**Band gap, formation energy and volume per atom of crystals that contain carbon**

This table covers 9 crystals that contain carbon. The columns give band gap, formation energy and volume per atom, calculated with PBEsol+D3 using SIESTA. The mean atomic mass comes directly from the formula, not from the calculations.

```
crystal      structure  band gap (eV)  mean atomic mass (u)  formation energy (eV/atom)  volume per atom (Å³)
Ge2Se6C           C222           0.00                 70.12                        0.43                  30.1
Ag2CO3        P6_3/mmc           0.67                 45.96                       -0.66                  13.2
SnH5CI3N2         Amm2           0.33                 45.37                       -0.66                  19.6
SnH5CI2BrN2         Pm           0.73                 41.46                       -0.69                  18.3
NaAg3C2O6        P-3m1           0.67                 38.88                       -0.97                  12.6
SnH5CIBr2N2         Pm           1.09                 37.54                       -0.70                  17.6
SnH5CBr3N2        Amm2           0.61                 33.62                       -0.74                  16.4
NaAgCO3       P6_3/mmc           0.91                 31.81                       -1.28                  11.9
SiC             P6_3mc           2.11                 20.05                       -0.27                  10.4
```

Of all entries, Ge2Se6C has the largest volume per atom (30.1 Å³). SiC has the smallest (10.4 Å³). Sorting by the volume per atom roughly sorts the crystals by the mean atomic mass as well, in the same direction. The tendency does not hold for SnH5CI2BrN2 and Ag2CO3. SnH5CI2BrN2 has a larger volume per atom (18.3 Å³ vs. 13.2 Å³). Its mean atomic mass is nonetheless lower (41.46 u vs. 45.96 u). For the 3 crystals that contain oxygen, the mean volume per atom is 12.6 Å³. For the rest it is 18.7 Å³.